## Computed density and volume per atom for crystals of two elements

The table collects AM05 results from GPAW for the density and volume per atom of 13 crystals of two elements. We take the mean atomic mass from the formula, so it does not depend on the calculations.

```
crystal	structure	mean atomic mass (u)	density (g/cm³)	volume per atom (Å³)
NbW	rock salt	138.37	12.51	18.4
PtSe2	CdI2 type	117.67	9.57	20.4
RuB2	Pmmn	40.90	7.73	8.8
CuO	CsCl type	39.77	7.56	8.7
MoP	WC type	63.46	7.50	14.1
SnO2	rutile	50.24	6.88	12.1
NaBi	P4/mmm	115.98	6.80	28.3
TiSe	CsCl type	63.42	6.73	15.6
GaN	wurtzite	41.87	5.89	11.8
CdSe	wurtzite	95.69	5.60	28.4
CsI	CsCl type	129.91	4.38	49.3
GaP	wurtzite	50.35	4.05	20.6
SiO2	R32	20.03	2.02	16.4
```

The largest volume per atom belongs to CsI, with 49.3 Å³. At the other end, the volume per atom of CuO is smallest, with 8.7 Å³. Crystals with a higher mean atomic mass tend to have a larger volume per atom as well, although the trend is not strict. The tendency does not hold for NbW and CdSe. With a mean atomic mass of 138.37 u, NbW exceeds CdSe (95.69 u) in this respect, but its volume per atom of 18.4 Å³ is smaller than that of CdSe, which is 28.4 Å³. SnO2 and SiO2 form a further counterexample. Although SnO2 has the higher mean atomic mass (50.24 u versus 20.03 u), it has a smaller volume per atom, with 12.1 Å³ against 16.4 Å³ for SiO2.